Calculated density and volume per atom for crystals of three elements

For 11 crystals of three elements, we calculated the density and volume per atom with PBEsol, using Quantum ESPRESSO, and collect the results here.

| crystal | structure | density (g/cm³) | volume per atom (Å³) |
|---|---|---|---|
| TaNbRu2 | P2/m | 12.8 | 15.5 |
| WSiGe | P4mm | 11.1 | 14.1 |
| FeCoNi2 | F-43m | 9.0 | 10.7 |
| MnFeNi2 | P4/mmm | 8.7 | 10.8 |
| Zr5HfN6 | P-6m2 | 8.5 | 11.7 |
| Ni2CuTe4 | spinel | 7.4 | 22.1 |
| ZrTi4N5 | I4/m | 5.9 | 9.9 |
| GaBN2 | P-4m2 | 5.4 | 8.4 |
| Zn2SO | P-4m2 | 4.9 | 15.1 |
| GaCuS2 | P3m1 | 4.4 | 18.5 |
| Ca2BrN | R-3m | 3.7 | 19.8 |

In this set, the volume per atom is largest for Ni2CuTe4 (22.1 Å³) and smallest for GaBN2 (8.4 Å³). In this table, density and volume per atom show no clear relation. In g/cm³, the density is 1.6605 times the mean atomic mass in u divided by the volume per atom in Å³.